For 10 films that contain indium, the minimum direct gap and electron affinity were calculated with PBEsol using GPAW, and the results are gathered in the following table.

```
crystal          crystal structure                     film  minimum direct gap (eV)  electron affinity (eV)
Al3InAs4(010)                   Cm                    4.1 Å                      2.0                   3.775
In3As2P(110)                C222_1                   11.4 Å                      1.0                   3.996
GaInAs2(11-20)                 R3m                    4.2 Å                      1.7                   3.652
AlIn5As6(010)                   Cm                   19.1 Å                      0.5                   4.388
InI(001)                         –  12 Å, In at the surface                      1.4                   3.691
InAs(110)                        –  13 Å, As at the surface                      0.6                   4.303
Al3In2AsP4(100)               Imm2                    6.0 Å                      0.8                   4.969
AlGaInSb3(010)                  Cm                   19.9 Å                      0.6                   4.056
In3As2N(100)                  Imm2                    6.0 Å                      0.8                   4.386
InSb(110)              zinc blende                   11.6 Å                      0.6                   3.972
```

The largest minimum direct gap in the table is found for Al3InAs4(010), namely 2.0 eV, and the smallest for AlIn5As6(010), namely 0.5 eV. In most cases, a crystal whose electron affinity is larger than that of another has the smaller minimum direct gap of the two, though some pairs depart from this pattern. Al3In2AsP4(100) runs against this tendency: its electron affinity of 4.969 eV is larger than that of InAs(110) (4.303 eV), yet its minimum direct gap, 0.8 eV, is larger than the 0.6 eV found for InAs(110).